Calculated electron affinity, ionisation energy, surface energy and minimum direct gap for films with (11-20) faces

Below are electron affinity, ionisation energy, surface energy and minimum direct gap for 10 films with (11-20) faces. They come from calculations with PBEsol, carried out in Quantum ESPRESSO.

| crystal | crystal structure | film | electron affinity (eV) | ionisation energy (eV) | surface energy (J/m²) | minimum direct gap (eV) |
|---|---|---|---|---|---|---|
| AlGa2P2N(11-20) | P3m1 | 5.5 Å | 4.762 | 5.316 | 0.795 | 0.637 |
| Hf2AgN3(11-20) | R-3m | 9.8 Å | 2.687 | 4.391 | 1.881 | 1.706 |
| Zn2SeS(11-20) | P3m1 | 3.9 Å | 3.194 | 6.148 | 0.345 | 2.954 |
| Ca2IN(11-20) | R-3m | 5.6 Å | 2.563 | 3.207 | 0.736 | 0.739 |
| HgCdTe2(11-20) | P3m1 | 6.9 Å | 3.896 | 5.300 | 0.201 | 1.405 |
| In2SbP(11-20) | P3m1 | 8.7 Å | 3.901 | 4.976 | 0.379 | 1.075 |
| CaCd2P2(11-20) | P-3m1 | 8.5 Å | 3.619 | 4.338 | 0.839 | 0.719 |
| KYF4(11-20) | R-3m | 5.9 Å | 1.538 | 7.868 | 0.438 | 6.330 |
| GaAlN2(11-20) | P3m1 | 7.9 Å | 3.613 | 5.758 | 2.129 | 2.145 |
| Na2TaNbO6(11-20) | R-3 | 5.5 Å | 2.562 | 6.036 | 0.852 | 3.481 |

Crystals with a larger electron affinity tend to have a smaller minimum direct gap, though not in every case. GaAlN2(11-20) and Ca2IN(11-20) go against this tendency. GaAlN2(11-20) has the larger electron affinity (3.613 eV against 2.563 eV), yet its minimum direct gap is larger (2.145 eV against 0.739 eV). The mean electron affinity is 4.094 eV for the 3 crystals that contain phosphorus and 2.865 eV for the rest. Of all entries, AlGa2P2N(11-20) shows the largest electron affinity (4.762 eV) and KYF4(11-20) the smallest (1.538 eV). With electron affinities of 2.563 eV and 2.562 eV, Ca2IN(11-20) and Na2TaNbO6(11-20) are close in electron affinity, yet the minimum direct gap is 0.739 eV for Ca2IN(11-20) and 3.481 eV for Na2TaNbO6(11-20).